For 16 crystals of space group R3m I computed the maximum zone-centre phonon frequencies without LO shift using PBEsol as implemented in the unnamed plane-wave code. The values are collected below. Mean atomic masses follow from the formulas and are given here only for comparison.

| crystal | max. phonon at Γ, no LO shift (cm⁻¹) | mean atomic mass (u) |
|---|---|---|
| AlIn4Sb2P3 | 414.99 | 82 |
| Ga2BiSb | 205.01 | 118 |
| GaCdSbSe | 222.01 | 96 |
| Ga3In2As5 | 260.77 | 81 |
| ZrSn2N4 | 765.91 | 55 |
| GaInSb2 | 205.89 | 107 |
| MgSnAsP | 379.59 | 62 |
| Li4CuAuSb2 | 381.78 | 66 |
| Al3Cu3Ag | 311.75 | 54 |
| SnPbO3 | 637.50 | 75 |
| Al4SbP3 | 437.54 | 40 |
| AlAgSeS | 512.95 | 61 |
| Sr2ZnPt | 193.92 | 109 |
| Ge5Pb3 | 279.36 | 123 |
| Al5Ga2Sb2As5 | 369.46 | 64 |
| Si3Ge5 | 469.00 | 56 |

Crystals with a higher mean atomic mass mostly have a lower maximum zone-centre phonon frequency without LO shift, though not without exceptions. SnPbO3 does not fit this: its mean atomic mass is higher than that of Al3Cu3Ag (75 u against 54 u), yet its maximum zone-centre phonon frequency without LO shift is higher (637.50 cm⁻¹ against 311.75 cm⁻¹).